For 10 crystals of space group R3m, I give the band gaps below. These are calculated values, obtained with HSE06 as implemented in VASP 6.6.1. I used structures that had already been relaxed with PBEsol. I took the mean atomic mass from the formula, not from the calculations.

```
crystal        mean atomic mass (u)  band gap (eV)
LiScNCl                       25.34            4.9
MgAlInO4                      32.87            4.3
YZnGaO4                       41.14            4.1
CsLiTaNbO6                    50.97            4.2
LiSbSeO                       55.92            2.0
Zn3Cd2SeS4                    62.82            2.4
Zn5Te2Se2S                    77.21            1.5
InAuAsCl                     105.54            0.9
SrEuAsI                      110.35            1.0
Cd4Hg4Te3Se4S                123.92            0.3
```

The band gap is largest for LiScNCl and smallest for Cd4Hg4Te3Se4S, at 4.9 eV and 0.3 eV respectively. Where the mean atomic mass is higher, the band gap is usually smaller. Compare CsLiTaNbO6 with YZnGaO4: CsLiTaNbO6 has the higher mean atomic mass (50.97 u versus 41.14 u), but a band gap (4.2 eV) that is larger than that of YZnGaO4 (4.1 eV). Mean band gap: 3.6 eV for the 4 crystals that contain oxygen, 1.8 eV for all others.